**Crystals of space group P4/mmm that contain oxygen: formation energy and density of states near the Fermi level**

We tabulate the formation energy and density of states near the Fermi level for 7 crystals of space group P4/mmm that contain oxygen. Every entry was calculated. The method is PBE, and the program is VASP 6.6.1.

```
crystal,formation energy (eV/atom),DOS within 0.2 eV of the Fermi level (states/eV per atom)
Ca2TiNbO6,-2.9554,0.2
Ba3NiP2O,-1.0939,0.7
Ba2TaSnO6,-2.5428,0.1
Ba2MoPbO6,-2.0328,0.4
BaCr2Bi2O,-0.5534,0.7
LiTi2GaO6,-2.0840,0.3
Ba2VAlO6,-2.6805,0.1
```

The density of states near the Fermi level mostly grows with the formation energy. A few crystals may break this pattern. An exception: Ba2TaSnO6 has a formation energy of −2.5428 eV/atom, above the −2.9554 eV/atom of Ca2TiNbO6. Its density of states near the Fermi level, 0.1 states/eV per atom, is lower than the 0.2 states/eV per atom of Ca2TiNbO6.